**Films with (010) faces that contain oxygen: surface energy and band gap**

The table lists the surface energy and band gap of 15 films with (010) faces that contain oxygen, calculated with LDA in VASP 6.6.1.

\begin{tabular}{lrrrr}
\hline
crystal & crystal structure & film & surface energy (J/m²) & band gap (eV) \\
\hline
ScInCu2O4(010) & C2/m & 6.4 Å & 1.125 & 0.97 \\
VRuO4(010) & P2\_1/c & 4.7 Å & 1.419 & 0.00 \\
ZrTiO4(010) & Pc & 9.8 Å & 1.203 & 3.58 \\
SnSiO4(010) & Cmmm & 6.4 Å & 1.296 & 1.73 \\
Ta2O5(010) & Cmmm & 19.4 Å & 0.904 & 0.86 \\
TiO2(010) & Pnma & 9.2 Å & 0.708 & 3.01 \\
HfSiO4(010) & Cmmm & 12.9 Å & 1.536 & 1.49 \\
ZrHfO4(010) & Pmmn & 3.5 Å & 1.213 & 3.56 \\
TiSiO4(010) & Cmmm & 6.2 Å & 1.087 & 1.37 \\
TiVO4(010) & Cmmm & 6.4 Å & 0.576 & 0.00 \\
Sr3Ca2O5(010) & C2/m & 3.5 Å & 1.156 & 2.12 \\
Li3Zn2SbO6(010) & C2/m & 4.5 Å & 1.255 & 2.27 \\
LaYO3(010) & P2\_1/m & 5.6 Å & 1.450 & 2.50 \\
LuTaO4(010) & Pc & 5.0 Å & 1.034 & 4.00 \\
TiO(010) & C2/m & 4.1 Å & 1.456 & 0.00 \\
\hline
\end{tabular}

Of all entries, HfSiO4(010) has the highest surface energy (1.536 J/m²) and TiVO4(010) the lowest (0.576 J/m²). Here the surface energy shows no consistent relation to the band gap.